# Calculated electron affinity, minimum direct gap and ionisation energy of single layers that contain sulfur

For 10 single layers that contain sulfur, the electron affinity, minimum direct gap and ionisation energy were calculated with VASP at the HSE03 level and are given in the table. The geometries were taken from earlier relaxations with PBEsol.

```
crystal,electron affinity (eV),minimum direct gap (eV),ionisation energy (eV)
MoS2,4.060,2.1,6.20
ZrHf3Se7S,4.972,1.0,5.92
HfPtSe2S2,4.820,1.5,5.85
ZrPtSe2S2,4.824,1.4,5.77
HfSeS,4.894,2.2,6.14
GeSnSb4S8,4.935,0.9,5.68
PtSeS,4.367,2.3,6.36
ZrSeS,5.071,1.9,6.24
CoPS4,4.457,2.2,6.40
WS2,3.682,2.3,5.97
```

The ionisation energy and the minimum direct gap tend to increase together: crystals with a higher ionisation energy mostly have a larger minimum direct gap. One exception is ZrSeS. Its ionisation energy is higher than that of WS2 (6.24 eV against 5.97 eV), but its minimum direct gap, 1.9 eV, is smaller than that of WS2, 2.3 eV. With 6.40 eV, CoPS4 has the highest ionisation energy in the table, while GeSnSb4S8 has the lowest, 5.68 eV.